The table below lists the ionisation energy, electron affinity and minimum direct gap of 14 films with (110) faces, calculated at the HSE06@PBE level with GPAW. The crystal structures used in these calculations had previously been relaxed at the PBE level.

| crystal | crystal structure | film | ionisation energy (eV) | electron affinity (eV) | minimum direct gap (eV) |
|---|---|---|---|---|---|
| SiO2(110) | – | 12 Å, O at the surface | 9.512 | 3.90 | 5.645 |
| ZnCl2(110) | I-42d | 6.2 Å | 8.749 | 3.40 | 5.352 |
| BN(110) | zinc blende | 6.4 Å | 7.516 | 3.79 | 4.082 |
| MgTe(110) | zinc blende | 9.2 Å | 6.335 | 3.03 | 3.302 |
| MgSiN2(110) | I-42d | 9.8 Å | 6.250 | 2.39 | 4.047 |
| NaS2(110) | I-42d | 10.3 Å | 6.135 | 3.22 | 2.924 |
| BP(110) | zinc blende | 9.6 Å | 6.020 | 4.70 | 2.387 |
| AlAs(110) | zinc blende | 8.1 Å | 5.774 | 3.94 | 2.338 |
| SiC(110) | zinc blende | 7.7 Å, H-capped | 5.720 | 2.69 | 3.163 |
| AgInTe2(110) | I-42d | 9.3 Å | 5.661 | 4.02 | 1.645 |
| NaC(110) | I4_1/acd | 4.8 Å | 5.567 | 0.79 | 4.799 |
| Na2Se(110) | antifluorite | 14.5 Å | 5.263 | 2.49 | 2.858 |
| SiGe(110) | zinc blende | 11.9 Å, H-capped | 4.830 | 3.23 | 1.604 |
| CsAu(110) | CsCl type | 15.5 Å | 3.898 | 2.36 | 1.621 |

Of all entries, SiO2(110) shows the highest ionisation energy, 9.512 eV, and CsAu(110) the lowest, 3.898 eV. Across the table, the ionisation energy generally follows the minimum direct gap: where the minimum direct gap is larger, the ionisation energy is usually higher too. For NaC(110) and NaS2(110) the tendency does not hold. With 4.799 eV, the minimum direct gap of NaC(110) is larger than the 2.924 eV of NaS2(110), yet its ionisation energy, 5.567 eV, is lower than 6.135 eV.